## Calculated volume per atom and density of crystals that contain sulfur

For this exercise we took 11 crystals that contain sulfur and calculated their volume per atom and density with PET-OMAD-S, using UPET. The results are in the table. Note for beginners: the mean atomic mass was obtained from the chemical formula alone, not from the calculations.

| crystal | structure | volume per atom (Å³) | density (g/cm³) | mean atomic mass (u) |
|---|---|---|---|---|
| CsCSN | Pnma | 25.691 | 3.09 | 47.7 |
| Mg6Cd2SeS7 | Cm | 23.523 | 2.97 | 42.1 |
| Pt3PbS4 | Pmmm | 20.953 | 9.12 | 115.1 |
| Zn3Cd2TeS4 | R3m | 22.860 | 4.92 | 67.7 |
| BeAg2SiS4 | I-4 | 18.566 | 4.26 | 47.6 |
| YSnSbS4 | I-4m2 | 24.047 | 4.51 | 65.4 |
| YTlS2 | R-3m | 25.035 | 5.93 | 89.4 |
| RbInS2 | I-42d | 29.678 | 3.70 | 66.1 |
| W2MoS8O | Cmmm | 25.865 | 3.94 | 61.3 |
| Zn3CdTeSeS2 | Cm | 23.430 | 5.13 | 72.4 |
| Cs4SnTe2S2 | Cmm2 | 42.819 | 4.18 | 107.7 |

The highest density in the table belonged to Pt3PbS4, with 9.12 g/cm³, and the lowest to Mg6Cd2SeS7, with 2.97 g/cm³. When we sorted the crystals by density, the mean atomic mass mostly rose along with it: where the density was higher, the mean atomic mass was usually higher too. The trend did not hold for every pair. Zn3Cd2TeS4 had the higher density (4.92 g/cm³ against 4.18 g/cm³), yet its mean atomic mass (67.7 u) was lower than that of Cs4SnTe2S2 (107.7 u). Cs4SnTe2S2 turned out less dense than Zn3Cd2TeS4 even though its atoms were heavier. This was because the volume per atom of Cs4SnTe2S2 was 42.819 Å³, compared with 22.860 Å³ for Zn3Cd2TeS4. Since density equals mean atomic mass over volume per atom, the larger volume outweighed the higher mass. A second case that broke the pattern involved BeAg2SiS4 and RbInS2. For BeAg2SiS4 we obtained a density of 4.26 g/cm³ and a mean atomic mass of 47.6 u, and for RbInS2 a density of 3.70 g/cm³ and a mean atomic mass of 66.1 u. So BeAg2SiS4 had the higher density, but its mean atomic mass was lower. Although the atoms of RbInS2 were heavier, it was the less dense of the two. The reason was that they took up more room: 29.678 Å³ per atom against 18.566 Å³ for BeAg2SiS4. Density is the mean atomic mass divided by the volume per atom, so the larger volume more than made up for the extra mass. Two crystals with nearly equal density were BeAg2SiS4 and Cs4SnTe2S2 (4.26 g/cm³ and 4.18 g/cm³). Even so, the mean atomic mass of BeAg2SiS4 was 47.6 u and that of Cs4SnTe2S2 was 107.7 u.